This table reports calculated maximum atomic spin moment and gap between filled and empty levels for 12 phosphorus-doped crystals. The calculations used r2SCAN in the unnamed code.

| crystal | crystal structure | defect | max. spin moment of an atom (μB) | gap between filled and empty levels (eV) |
|---|---|---|---|---|
| GaAgSe2 | I-42d | P-doped, cell of 32 atoms | 0.26 | 0.1 |
| Al4Bi2O9 | Pbam | P-doped, cell of 30 atoms | 0.44 | 0.0 |
| SiGeO4 | C222_1 | P-doped, cell of 24 atoms | 0.37 | 2.0 |
| Sr3V2O8 | R-3m | P-doped, cell of 52 atoms | 0.41 | 1.0 |
| LiNbO3 | R-3 | P-doped, cell of 40 atoms | 0.44 | 1.3 |
| MgAl2O4 | spinel | P-doped, cell of 56 atoms | 0.42 | 0.0 |
| Sc2Ge2O7 | C2/m | P-doped, cell of 33 atoms | 0.39 | 1.3 |
| CaGe2O5 | Pbam | P-doped, cell of 32 atoms | 0.42 | 1.1 |
| YInO3 | R32 | P-doped, cell of 30 atoms | 0.48 | 0.7 |
| CaTiGeO5 | C2/c | P-doped, cell of 32 atoms | 0.38 | 1.2 |
| CuScO2 | P6_3/mmc | P-doped, cell of 32 atoms | 0.22 | 0.0 |
| CaTa4O11 | P6_322 | P-doped, cell of 32 atoms | 0.53 | 1.4 |

Within the present data, the maximum atomic spin moment gives no clear indication of the gap between filled and empty levels. The 4 crystals that contain germanium have a mean gap between filled and empty levels of 1.4 eV, the others one of 0.6 eV.